This table covers 9 crystals that contain oxygen. Its columns give the maximum atomic spin moment and formation energy, computed with PBE+U using VASP. A word of caution. Some of these crystals exist only on paper. Calculations of this kind cannot tell whether they can be made.

| crystal | structure | max. spin moment of an atom (μB) | formation energy (eV/atom) |
|---|---|---|---|
| Sr3Mn2O5 | Immm | 4.3 | -2.538 |
| LiCoGe2O6 | C2/c | 3.1 | -1.924 |
| Cr2Pb3O6 | R-3c | 2.9 | -1.754 |
| SrV2As2O8 | R-3 | 2.6 | -2.213 |
| MnSnBiO5 | C2/m | 2.0 | -1.501 |
| KVAl10O17 | Cm | 1.9 | -3.282 |
| Sr2NiAsO6 | Fm-3m | 1.8 | -2.231 |
| Li2VOF4 | Cmcm | 1.0 | -3.054 |
| Sr2Ni2CuO5 | Cmmm | 0.0 | -1.778 |

In the table, MnSnBiO5 has the highest formation energy. That value is -1.501 eV/atom. At the other end sits KVAl10O17, with -3.282 eV/atom. Does the formation energy follow the maximum atomic spin moment? In this table, not in any clear way. 3 of the crystals contain vanadium. Their average formation energy comes to -2.850 eV/atom. The other crystals average -1.954 eV/atom.